The data set contains 12 crystals that contain tantalum. For each, the mean nearest-neighbour distance, density of states near the Fermi level and formation energy were calculated with rev-vdW-DF2, using VASP.

```
crystal             mean nearest-neighbour distance (Å)  DOS within 0.2 eV of the Fermi level (states/eV per atom)  formation energy (eV/atom)
TaSiC2 (P3m1)                                     1.967                                                        0.3                      -0.019
Ta2PdSe6 (C2/m)                                   2.543                                                        0.2                      -0.680
TaSe2 (CdI2 type)                                 2.606                                                        0.5                      -0.792
TaInSe4 (P-6m2)                                   2.689                                                        0.8                      -0.407
TaMoSe4 (Pm)                                      2.563                                                        0.6                      -0.739
TaFeTe4 (P-6m2)                                   2.706                                                        0.8                      -0.177
TaSi3SnC3 (R3m)                                   2.021                                                        0.4                       0.085
TaCrS4 (P-6m2)                                    2.390                                                        0.4                      -0.959
TaNbTe2Se2 (P-6m2)                                2.709                                                        1.1                      -0.599
TaMoTe2S2 (P3m1)                                  2.559                                                        0.6                      -0.638
TaWS4 (P-6m2)                                     2.445                                                        0.4                      -1.068
TaReTe2S2 (P3m1)                                  2.547                                                        0.9                      -0.403
```

The density of states near the Fermi level and the mean nearest-neighbour distance broadly increase together: where the density of states near the Fermi level is higher, the mean nearest-neighbour distance is usually larger. The tendency does not hold for TaSi3SnC3 and Ta2PdSe6. Although the density of states near the Fermi level of TaSi3SnC3 is higher (0.4 states/eV per atom compared with 0.2 states/eV per atom), its mean nearest-neighbour distance, 2.021 Å, is smaller than that of Ta2PdSe6, 2.543 Å. A further exception concerns TaReTe2S2 and TaSe2. TaReTe2S2 has the higher density of states near the Fermi level (0.9 states/eV per atom against 0.5 states/eV per atom), yet its mean nearest-neighbour distance is smaller (2.547 Å against 2.606 Å). Within the table, the density of states near the Fermi level is highest for TaNbTe2Se2, at 1.1 states/eV per atom, and lowest for Ta2PdSe6, at 0.2 states/eV per atom.